Listed below are 6 films that contain lithium with their surface energy and band gap. The values were calculated in GPAW at the PBE level.

| crystal | crystal structure | film | surface energy (J/m²) | band gap (eV) |
|---|---|---|---|---|
| LiIn4Cu(100) | I422 | 6.7 Å | 0.46 | 0.000 |
| LiAlS2(11-20) | R3m | 7.6 Å | 0.31 | 2.595 |
| Li3PS4(100) | I-42m | 8.4 Å | 0.45 | 1.894 |
| Li2ZnSi3(11-20) | P3m1 | 6.1 Å | 0.76 | 0.000 |
| Li3In(110) | Fm-3m | 9.4 Å | 0.64 | 0.000 |
| LiBeP(100) | P4/nmm | 9.0 Å | 0.72 | 1.341 |

The calculated surface energy was highest for Li2ZnSi3(11-20) (0.76 J/m²) and lowest for LiAlS2(11-20) (0.31 J/m²). Where the band gap was larger, the surface energy was usually lower. One counterexample was LiBeP(100), whose band gap of 1.341 eV was larger than that of LiIn4Cu(100), at 0.000 eV. Its surface energy, 0.72 J/m², was nevertheless higher than the 0.46 J/m² found for LiIn4Cu(100).